# The effective hole mass and volume per atom of crystals that contain gallium

The table below lists the effective hole mass and volume per atom of 11 crystals that contain gallium, all of which were calculated with PBEsol in the unnamed code.

```json
[
  {"crystal": "AlGaIn4As4P2", "structure": "P1", "hole mass (mₑ)": 0.07, "volume per atom (Å³)": 25.3},
  {"crystal": "AlGa3In2P6", "structure": "Cm", "hole mass (mₑ)": 0.22, "volume per atom (Å³)": 22.0},
  {"crystal": "Al10GaInAs12", "structure": "Amm2", "hole mass (mₑ)": 0.22, "volume per atom (Å³)": 23.2},
  {"crystal": "AlGaInP3", "structure": "C222", "hole mass (mₑ)": 0.24, "volume per atom (Å³)": 21.9},
  {"crystal": "ScAl2Ga3P6", "structure": "P3m1", "hole mass (mₑ)": 0.40, "volume per atom (Å³)": 21.1},
  {"crystal": "AlGa4InN6", "structure": "Cm", "hole mass (mₑ)": 0.48, "volume per atom (Å³)": 11.9},
  {"crystal": "Al3GaHg2Se4", "structure": "Cm", "hole mass (mₑ)": 0.51, "volume per atom (Å³)": 26.7},
  {"crystal": "GaInN2", "structure": "P-3m1", "hole mass (mₑ)": 0.61, "volume per atom (Å³)": 13.0},
  {"crystal": "Sc3Al3Ga2B4N12", "structure": "P3", "hole mass (mₑ)": 1.18, "volume per atom (Å³)": 9.8},
  {"crystal": "AlGaO3", "structure": "R32", "hole mass (mₑ)": 1.53, "volume per atom (Å³)": 9.1},
  {"crystal": "LaSc2GaO6", "structure": "R3", "hole mass (mₑ)": 1.76, "volume per atom (Å³)": 11.9}
]
```

There is a tendency in the table for a larger volume per atom to go together with a smaller effective hole mass, even if not every crystal fits it. Not all crystals fit this pattern, as the case of Al3GaHg2Se4 and AlGa3In2P6 shows: the volume per atom of Al3GaHg2Se4 is larger (26.7 Å³ against 22.0 Å³), while its effective hole mass is larger (0.51 mₑ against 0.22 mₑ). Taking only the 3 crystals that contain nitrogen, the mean volume per atom is 11.6 Å³, while for the remaining crystals it is 20.1 Å³. The two ends of the range of volume per atom are Al3GaHg2Se4, with the largest volume per atom of 26.7 Å³, and AlGaO3, with the smallest volume per atom of 9.1 Å³.